The table lists band gap, lattice parameter a and density for 7 crystals of space group P-6m2 that contain arsenic, calculated with SCAN in GPAW. Unlike the other quantities, the mean atomic mass requires no calculation of the crystal. It is fixed by the formula.

```
crystal	band gap (eV)	a (Å)	density (g/cm³)	mean atomic mass (u)
K2Be2AsP	1.15	3.8076	2.593	33.69
CaLiAs	0.62	4.2627	3.148	40.65
K2Be2SbAs	0.78	4.0495	3.249	48.82
SrLiAs	0.99	4.3914	3.892	56.49
KZnAs	0.62	4.1833	3.812	59.80
BaLiAs	0.94	4.5338	4.443	73.06
KSr2AsBr2	0.90	4.4313	3.657	74.84
```

In general, where the lattice parameter a is larger, the mean atomic mass is higher too. Compare CaLiAs (lattice parameter a 4.2627 Å, mean atomic mass 40.65 u) with K2Be2SbAs (lattice parameter a 4.0495 Å, mean atomic mass 48.82 u). Here the crystal with the larger lattice parameter a has the lower mean atomic mass. Of the crystals in the table, 4 contain potassium. Their mean lattice parameter a is 4.1179 Å, compared with 4.3960 Å for the others.